# Table of defect formation energy, maximum shift of a host atom and outward shift of the neighbours for point defects in crystals that contain oxygen

Listed here are the defect formation energy, maximum shift of a host atom and outward shift of the neighbours of 8 point defects in crystals that contain oxygen. Each value was computed with PET-OMat-S in UPET 0.3.1.

| crystal | crystal structure | defect | defect formation energy (eV) | max. shift of a host atom (Å) | mean outward shift of neighbours (Å) |
|---|---|---|---|---|---|
| SrLu2O4 | Cmcm | Lu-on-Sr antisite, cell of 28 atoms | 0.2 | 0.3 | -0.207 |
| ZnO | wurtzite | O vacancy, cell of 35 atoms | 0.9 | 0.2 | -0.186 |
| HfTiO4 | Pmc2_1 | Ti-on-Hf antisite, cell of 24 atoms | 1.2 | 0.2 | -0.098 |
| SrTiO3 | cubic perovskite | Sr vacancy, cell of 39 atoms | 8.0 | 0.1 | 0.072 |
| ReO3 | ReO3 type | Re vacancy, cell of 31 atoms | 10.4 | 0.1 | 0.109 |
| SiO2 | P4_2/mnm | Si vacancy, cell of 23 atoms | 13.7 | 0.2 | 0.119 |
| Ga3InO6 | R3 | Ga vacancy (site 2 of 3), cell of 39 atoms | 8.3 | 0.2 | 0.196 |
| LaAlO3 | I4/mcm | La-on-Al antisite, cell of 40 atoms | 5.1 | 0.4 | 0.266 |

The defect formation energy ranges from 0.2 eV for the Lu-on-Sr antisite in SrLu2O4 to 13.7 eV for the Si vacancy in SiO2. Most pairs of crystals follow one pattern. The one with the higher defect formation energy also has the larger outward shift of the neighbours. The Re vacancy in ReO3 and the La-on-Al antisite in LaAlO3 go against this. The defect formation energy of the Re vacancy in ReO3 is higher, 10.4 eV against 5.1 eV. Yet its outward shift of the neighbours is smaller, 0.109 Å against 0.266 Å. Each defect is neutral. Its energy assumes atoms are exchanged with the pure elements.